## Minimum direct gap, volume per atom and density of crystals of space group Cm that contain bromine from calculation

The table lists the minimum direct gap, volume per atom and density of 9 crystals of space group Cm that contain bromine, calculated with PBE+D3(BJ) in GPAW 26.7.0.

| crystal | minimum direct gap (eV) | volume per atom (Å³) | density (g/cm³) |
|---|---|---|---|
| Sb4AsTe4Br | 0.250 | 30.1 | 6.4 |
| InCuI3Br | 0.410 | 31.7 | 5.6 |
| AlCuI3Br | 0.888 | 29.4 | 5.2 |
| GaCuBr2Cl2 | 0.626 | 23.0 | 4.4 |
| NbBr2Cl2 | 0.904 | 26.6 | 4.0 |
| MgCdBr2Cl2 | 3.554 | 25.7 | 4.0 |
| AlCuBr2Cl2 | 1.549 | 23.2 | 3.8 |
| ScCuBr2Cl2 | 0.685 | 24.6 | 3.8 |
| Br2Cl3F3 | 1.524 | 22.0 | 3.0 |

- Of the crystals listed, Sb4AsTe4Br has the highest density (6.4 g/cm³) and Br2Cl3F3 the lowest (3.0 g/cm³).
- The volume per atom and the density tend to rise together: a larger volume per atom usually comes with a higher density.
- ScCuBr2Cl2 and GaCuBr2Cl2 run against this tendency. The volume per atom is 24.6 Å³ for ScCuBr2Cl2 and 23.0 Å³ for GaCuBr2Cl2, but the density of ScCuBr2Cl2, 3.8 g/cm³, is lower than that of GaCuBr2Cl2, 4.4 g/cm³.
- Density is obtained as the mean atomic mass over the volume per atom. For masses in u and volumes in Å³, the factor 1.6605 converts the result to g/cm³.
- Averaged over the 6 crystals that contain chlorine, the density is 3.8 g/cm³, compared with 5.7 g/cm³ for the rest.